### Crystals that contain tantalum: formation energy, density and mean nearest-neighbour distance

This entry covers 19 crystals that contain tantalum. Their formation energy, density and mean nearest-neighbour distance come from PBEsol calculations run in the unnamed code. The mean atomic mass needs no calculation, since the formula alone fixes it.

| crystal | mean atomic mass (u) | formation energy (eV/atom) | density (g/cm³) | mean nearest-neighbour distance (Å) |
|---|---|---|---|---|
| TaNbAl2 (Heusler) | 82.0 | 0.04 | 8.318 | 2.770 |
| ZrTaCu (I4mm) | 111.9 | 0.03 | 10.989 | 2.766 |
| Ti2TaCo3 (Cm) | 75.6 | -0.19 | 9.557 | 2.443 |
| TaW2Mo2C5 (P3m1) | 80.1 | -0.24 | 12.755 | 2.184 |
| HfTaW2Si4 (Pm) | 104.9 | -0.34 | 11.661 | 2.516 |
| LiTaGaP3 (Ama2) | 58.4 | -0.35 | 6.098 | 2.434 |
| TiTa2Ru3 (P-3m1) | 118.8 | -0.44 | 13.108 | 2.673 |
| TiTa5Si3C3 (Cm) | 89.4 | -0.46 | 10.914 | 2.236 |
| TaNbV2C4 (C2/m) | 53.0 | -0.56 | 8.887 | 2.125 |
| TiTaC (R3m) | 80.3 | -0.64 | 10.061 | 2.116 |
| Ta2NbC3 (C2/m) | 81.8 | -0.68 | 12.386 | 2.212 |
| TaMo3N4 (P-6m2) | 65.6 | -0.77 | 10.874 | 2.162 |
| ZrTa2C3 (P2/m) | 81.5 | -0.79 | 11.823 | 2.237 |
| TaNbMo4P6 (Cm) | 70.3 | -0.85 | 8.007 | 2.451 |
| Zr2Ta2CN (P3m1) | 95.1 | -0.90 | 10.750 | 2.204 |
| Ta4NbP5 (P-6m2) | 97.2 | -1.04 | 10.411 | 2.519 |
| TaNbVN3 (P-6) | 61.1 | -1.24 | 9.697 | 2.049 |
| TaAgO3 (R-3c) | 67.4 | -2.02 | 9.359 | 2.066 |
| Ta2O5 (Cmmm) | 63.1 | -2.88 | 7.613 | 1.933 |

A larger mean nearest-neighbour distance tends to come with a higher mean atomic mass in this table. LiTaGaP3 and TiTaC go against this: LiTaGaP3 has a mean nearest-neighbour distance of 2.434 Å and TiTaC one of 2.116 Å, but the mean atomic mass is 58.4 u for LiTaGaP3 and 80.3 u for TiTaC, so that of LiTaGaP3 is lower. The mean nearest-neighbour distance ranges from 1.933 Å for Ta2O5 up to 2.770 Å for TaNbAl2. With a mean nearest-neighbour distance of 2.770 Å, TaNbAl2 is very close to ZrTaCu at 2.766 Å. In mean atomic mass, however, the two are well apart, at 82.0 u and 111.9 u.